This section collects the electron affinity and ionisation energy of 13 films that contain sulfur. Every value was obtained from PBE calculations carried out in GPAW. The geometries were taken from an earlier relaxation with PBEsol.

| crystal | crystal structure | film | electron affinity (eV) | ionisation energy (eV) |
|---|---|---|---|---|
| ZnS(10-10) | wurtzite | 16.4 Å | 3.67 | 5.965 |
| PtS2(111) | Pa-3 | 10.1 Å | 5.93 | 5.959 |
| Cd2SeS(11-20) | R3m | 8.4 Å | 4.26 | 5.870 |
| Zn2Cd2S3O(11-20) | – | 8 Å, O at the surface | 4.04 | 5.869 |
| ZnGaPS(11-20) | R3m | 3.8 Å | 3.30 | 5.845 |
| HgS(11-20) | wurtzite | 8.3 Å | 4.69 | 5.699 |
| Hg2SeS(010) | Cm | 6.4 Å | 4.36 | 5.602 |
| Hg2TeS(11-20) | P3m1 | 6.6 Å | 4.16 | 5.352 |
| AgBiS2(11-20) | R-3m | 4.1 Å | 3.02 | 5.195 |
| SnS(010) | Pnma | 8.0 Å | 3.99 | 5.093 |
| Na2Zn2S3(010) | P2_1/c | 7.1 Å | 2.38 | 4.815 |
| Ru2Te3S(010) | – | 13 Å, S at the surface | 4.73 | 4.812 |
| OsSnS(100) | Pmn2_1 | 7.6 Å | 4.26 | 4.298 |

The ionisation energy ranges from 4.298 eV for OsSnS(100) to 5.965 eV for ZnS(10-10). Comparing the electron affinity with the ionisation energy across the table reveals no clear trend.